Volumes per atom across crystals of three elements

9 crystals of three elements listed. Their volumes per atom were calculated with PBE, run in VASP. Not computed: mean atomic mass. It is fixed by the formula.

| crystal | structure | mean atomic mass (u) | volume per atom (Å³) |
|---|---|---|---|
| MgSi2N2 | Cmmm | 21.7 | 14.50 |
| TiH3Br | P4mm | 26.2 | 12.04 |
| K2TaH6 | I4/mmm | 29.5 | 17.97 |
| Be3CdS2 | P6/mmm | 33.9 | 14.26 |
| TiAsS3 | C2/m | 43.8 | 24.53 |
| Al3InAs4 | P-4m2 | 61.9 | 24.96 |
| SbSeBr3 | P-6m2 | 88.1 | 31.48 |
| La2TaO2 | P6/mmm | 98.2 | 21.71 |
| WSbSe3 | cubic perovskite | 108.5 | 24.31 |

For volume per atom, SbSeBr3 is at the top with 31.48 Å³ and TiH3Br at the bottom with 12.04 Å³. Most crystals here follow one pattern. The higher the mean atomic mass, the larger the volume per atom. A few break it. La2TaO2 is an exception with respect to TiAsS3. Its mean atomic mass is higher (98.2 u against 43.8 u), but its volume per atom is smaller (21.71 Å³ against 24.53 Å³).